# Computed change in volume per atom, gap between filled and empty levels and distance to the site's neighbours across point defects in crystals that contain oxygen

Using the unnamed code with PBE, we computed the change in volume per atom, gap between filled and empty levels and distance to the site's neighbours for a set of 6 point defects in crystals that contain oxygen, listed in the table that follows.

```
crystal    crystal structure                      defect  change in volume (%)  gap between filled and empty levels (eV)  mean distance to neighbours (Å)
Mg2Zn3O5                R-3m   Y-doped, cell of 40 atoms                  4.52                                     0.000                            2.230
MgZn7O8                   Pm   F-doped, cell of 32 atoms                  1.97                                     0.000                            2.198
TiSn3O8                 C222                    16.7% Sb                  1.31                                     0.000                            2.091
CaSb2O6                P-31m                     4.17% N                  0.54                                     1.386                            2.088
Ca2NbBiO6               Amm2  Ta-doped, cell of 40 atoms                  0.06                                     3.207                            1.862
SnO2                  P3_121                    16.7% Ga                -13.92                                     0.742                            1.882
```

Crystals with a larger gap between filled and empty levels mostly have a smaller distance to the site's neighbours, though the trend is not strict. An exception to this trend shows up with CaSb2O6 with 4.17% N and SnO2 with 16.7% Ga. Although CaSb2O6 with 4.17% N has the larger gap between filled and empty levels of the two (1.386 eV against 0.742 eV), its distance to the site's neighbours is larger, at 2.088 Å against 1.882 Å.